Calculated Fermi velocity and density of states near the Fermi level for a set of crystals of space group P6/mmm

Below are 6 crystals of space group P6/mmm with their Fermi velocity and density of states near the Fermi level. The values were calculated with HSE06, using VASP 6.6.1. Structure relaxation was done earlier, with r2SCAN. The mean atomic masses are taken from the formulas and were not calculated.

```json
[
  {"crystal": "HfBe2", "mean atomic mass (u)": 66, "mean Fermi velocity (×10⁵ m/s)": 6.8, "DOS within 0.2 eV of the Fermi level (states/eV per atom)": 0.397},
  {"crystal": "ScAl2", "mean atomic mass (u)": 33, "mean Fermi velocity (×10⁵ m/s)": 7.3, "DOS within 0.2 eV of the Fermi level (states/eV per atom)": 0.295},
  {"crystal": "ScGa2", "mean atomic mass (u)": 61, "mean Fermi velocity (×10⁵ m/s)": 7.9, "DOS within 0.2 eV of the Fermi level (states/eV per atom)": 0.289},
  {"crystal": "ScB2", "mean atomic mass (u)": 22, "mean Fermi velocity (×10⁵ m/s)": 8.0, "DOS within 0.2 eV of the Fermi level (states/eV per atom)": 0.215},
  {"crystal": "NbAu2", "mean atomic mass (u)": 162, "mean Fermi velocity (×10⁵ m/s)": 8.6, "DOS within 0.2 eV of the Fermi level (states/eV per atom)": 0.215},
  {"crystal": "NbB2", "mean atomic mass (u)": 38, "mean Fermi velocity (×10⁵ m/s)": 10.0, "DOS within 0.2 eV of the Fermi level (states/eV per atom)": 0.282}
]
```

NbB2 has the highest Fermi velocity in the table (10.0 ×10⁵ m/s). The lowest Fermi velocity belongs to HfBe2 (6.8 ×10⁵ m/s). In most cases, the crystal with the higher density of states near the Fermi level has the lower Fermi velocity. Not every pair follows the tendency. NbB2 has a higher density of states near the Fermi level than ScB2 (0.282 states/eV per atom against 0.215 states/eV per atom), yet its Fermi velocity of 10.0 ×10⁵ m/s is higher than the 8.0 ×10⁵ m/s of ScB2. Down one group, with the rest of the formula fixed, the Fermi velocity has no consistent direction: ScB2 8.0 ×10⁵ m/s, ScAl2 7.3 ×10⁵ m/s, ScGa2 7.9 ×10⁵ m/s.